### Calculated density and volume per atom of crystals of space group P-3m1 that contain chlorine

The following table collects density and volume per atom for 8 crystals of space group P-3m1 that contain chlorine. These are calculated values, obtained with PBE using VASP. The mean atomic mass follows from the formula alone, so it is not among the calculated results.

| crystal | mean atomic mass (u) | density (g/cm³) | volume per atom (Å³) |
|---|---|---|---|
| NaCl | 29.22 | 2.1 | 23.26 |
| CsGaCl2 | 68.38 | 3.2 | 35.53 |
| Zn2Cl3 | 47.42 | 3.5 | 22.62 |
| Ti2Cl | 43.73 | 3.7 | 19.37 |
| Ag2Cl3 | 64.42 | 4.4 | 24.39 |
| AgSnCl2 | 74.37 | 4.5 | 27.32 |
| AgCl | 71.66 | 5.4 | 22.10 |
| SmTa3Cl2 | 127.35 | 9.5 | 22.22 |

The density of SmTa3Cl2, 9.5 g/cm³, is the highest in the table, while that of NaCl, 2.1 g/cm³, is the lowest. There is a tendency in the table for the mean atomic mass to be higher where the density is higher.

Ti2Cl and CsGaCl2 are one example that goes against this tendency. Ti2Cl has the higher density (3.7 g/cm³ against 3.2 g/cm³), but its mean atomic mass is lower: 43.73 u against 68.38 u. Why is CsGaCl2 the less dense crystal when its atoms are heavier? Density equals the mean atomic mass divided by the volume per atom, and in CsGaCl2 each atom has more room: 35.53 Å³ compared with 19.37 Å³ for Ti2Cl. That accounts for it.